Defect formation energy and maximum gap near the Fermi level of point defects in crystals that contain silicon

Below are 7 point defects in crystals that contain silicon with their defect formation energy and maximum gap near the Fermi level, calculated with PBEsol using Quantum ESPRESSO.

| crystal | crystal structure | defect | defect formation energy (eV) | max. gap near the Fermi level (eV) |
|---|---|---|---|---|
| Si3GeO8 | P-4 | O vacancy (next to 1 Ge and 1 Si), cell of 23 atoms | 3.862 | 5.0 |
| Si3N4 | P31c | N interstitial, cell of 29 atoms | 7.027 | 2.5 |
| Si3SnC4 | P-43m | Si-on-C antisite, cell of 32 atoms | 2.818 | 0.9 |
| TiSiC2 | P3m1 | C-on-Si antisite, cell of 36 atoms | 4.650 | 0.9 |
| SrCaSi | Pnma | Ca interstitial, cell of 25 atoms | 2.498 | 0.4 |
| CdCu2SiSe4 | I-4 | Se interstitial, cell of 33 atoms | 1.857 | 0.3 |
| SiGe | Pm | Li interstitial, cell of 33 atoms | 0.063 | 0.2 |

The range of defect formation energy runs from 0.063 eV for the Li interstitial in SiGe up to 7.027 eV for the N interstitial in Si3N4. On the whole, the defect formation energy and the maximum gap near the Fermi level rise together, though not in every case. The N interstitial in Si3N4 and the O vacancy in Si3GeO8 go against this. The N interstitial in Si3N4 has the higher defect formation energy (7.027 eV against 3.862 eV), yet its maximum gap near the Fermi level is smaller (2.5 eV against 5.0 eV).

All defects here are neutral, and their energies assume atoms are exchanged with the pure elements.